### Calculated volume per atom and formation energy of crystals that contain aluminium

The table below lists the volume per atom and formation energy of 10 crystals that contain aluminium, calculated with MACE-MPA-0 in MACE 0.3.16. Unlike the other columns, the mean atomic mass is not obtained from the calculations but from the composition.

| crystal | structure | volume per atom (Å³) | mean atomic mass (u) | formation energy (eV/atom) |
|---|---|---|---|---|
| La2AlGaNi8 | P-6m2 | 14.98 | 70 | -0.4228 |
| NaAl3Ag2O6 | C2/m | 10.68 | 35 | -2.1635 |
| ScAlN2 | Pmmn | 10.06 | 25 | -1.5223 |
| YAl3N4 | Cmmm | 10.13 | 28 | -1.1751 |
| Al4Sb2PN | R3m | 21.82 | 50 | -0.2415 |
| La2AlBiO6 | R-3 | 14.02 | 61 | -2.8359 |
| AlGa2P3 | C222 | 20.85 | 43 | -0.4964 |
| Al2Ga | C2/c | 16.87 | 41 | 0.0196 |
| Sc3Al3In2N8 | Cm | 10.80 | 35 | -1.0152 |
| Sc2Al | P6_3/mmc | 21.25 | 39 | -0.3505 |

In most cases, a crystal with a larger volume per atom also has a higher formation energy. Comparing La2AlBiO6 with YAl3N4 gives a counterexample. The volume per atom is larger for La2AlBiO6 (14.02 Å³ against 10.13 Å³), while the formation energy is lower (-2.8359 eV/atom against -1.1751 eV/atom). With values of 10.68 Å³ and 10.80 Å³, NaAl3Ag2O6 and Sc3Al3In2N8 hardly differ in volume per atom. Their formation energy, however, is -2.1635 eV/atom and -1.0152 eV/atom respectively. The formation energy ranges from -2.8359 eV/atom for La2AlBiO6 to 0.0196 eV/atom for Al2Ga. Taking the 3 crystals that contain gallium as a group gives a mean formation energy of -0.2999 eV/atom, compared with -1.3291 eV/atom for the rest of the table.